### Change in volume per atom, substitution energy, distance to the site's neighbours and gap between filled and empty levels across a set of barium-doped crystals

What follows is a table of 8 barium-doped crystals together with their change in volume per atom, substitution energy, distance to the site's neighbours and gap between filled and empty levels. The values are not measured but calculated, using HSE06 as implemented in the unnamed plane-wave code.

| crystal | crystal structure | defect | change in volume (%) | substitution energy (eV) | mean distance to neighbours (Å) | gap between filled and empty levels (eV) |
|---|---|---|---|---|---|---|
| KNbO3 | Amm2 | Ba-doped, cell of 30 atoms | -1.462 | -1.8 | 2.81 | 0.00 |
| SrSiO3 | cubic perovskite | Ba-doped, cell of 40 atoms | 1.361 | 1.4 | 2.63 | 4.65 |
| SrGa2Te4 | Cccm | Ba-doped, cell of 28 atoms | 1.711 | -0.4 | 3.58 | 1.21 |
| Na2Ge3P3 | C2/m | Ba-doped, cell of 32 atoms | 2.359 | -0.3 | 3.47 | 0.00 |
| ZrO2 | P4_2/nmc | Ba-doped, cell of 48 atoms | 3.651 | 7.0 | 2.57 | 5.45 |
| MgO2 | Pa-3 | Ba-doped, cell of 48 atoms | 5.022 | 1.9 | 2.53 | 5.78 |
| CaWO4 | I4_1/a | Ba-doped, cell of 24 atoms | 7.362 | 0.5 | 2.66 | 5.95 |
| Hf3N4 | I-43d | Ba-doped, cell of 28 atoms | 9.877 | 6.4 | 2.66 | 2.28 |

The gap between filled and empty levels broadly moves against the distance to the site's neighbours, so that crystals whose distance to the site's neighbours is larger tend to have a gap between filled and empty levels that is smaller. Compare Ba-doped CaWO4 and Ba-doped ZrO2. Although the distance to the site's neighbours of Ba-doped CaWO4 is larger (2.66 Å against 2.57 Å), its gap between filled and empty levels (5.95 eV) is larger than the 5.45 eV of Ba-doped ZrO2. The defect energies assume neutral defects and atoms exchanged with the pure elements.